## Crystals of space group P6_3/mmc that contain sulfur and their calculated elastic constant C33, band gap, lattice parameter a and density

The following values of elastic constant C33, band gap, lattice parameter a and density were obtained from PBE calculations in VASP for 9 crystals of space group P6_3/mmc that contain sulfur.

```json
[
  {"crystal": "NaLiS", "C33 (GPa)": 32.58, "band gap (eV)": 3.1, "a (Å)": 4.12, "density (g/cm³)": 1.9},
  {"crystal": "KLiS", "C33 (GPa)": 38.99, "band gap (eV)": 2.7, "a (Å)": 4.21, "density (g/cm³)": 1.9},
  {"crystal": "RbLiS", "C33 (GPa)": 43.19, "band gap (eV)": 2.4, "a (Å)": 4.25, "density (g/cm³)": 2.7},
  {"crystal": "CsLiS", "C33 (GPa)": 47.23, "band gap (eV)": 2.3, "a (Å)": 4.30, "density (g/cm³)": 3.4},
  {"crystal": "AlInS3", "C33 (GPa)": 147.35, "band gap (eV)": 1.0, "a (Å)": 3.98, "density (g/cm³)": 3.7},
  {"crystal": "CuInS2", "C33 (GPa)": 196.16, "band gap (eV)": 0.8, "a (Å)": 3.94, "density (g/cm³)": 4.3},
  {"crystal": "Zr2SN2", "C33 (GPa)": 251.94, "band gap (eV)": 0.6, "a (Å)": 3.63, "density (g/cm³)": 5.5},
  {"crystal": "Hf2SN2", "C33 (GPa)": 266.67, "band gap (eV)": 0.9, "a (Å)": 3.59, "density (g/cm³)": 9.7},
  {"crystal": "AlAuS2", "C33 (GPa)": 313.98, "band gap (eV)": 1.7, "a (Å)": 3.58, "density (g/cm³)": 6.0}
]
```

The density broadly follows the elastic constant C33: where the elastic constant C33 is higher, the density is mostly higher too. The tendency does not hold for every pair. For AlAuS2, the elastic constant C33 is higher than for Hf2SN2 (313.98 GPa and 266.67 GPa), but the density is lower (6.0 g/cm³ and 9.7 g/cm³).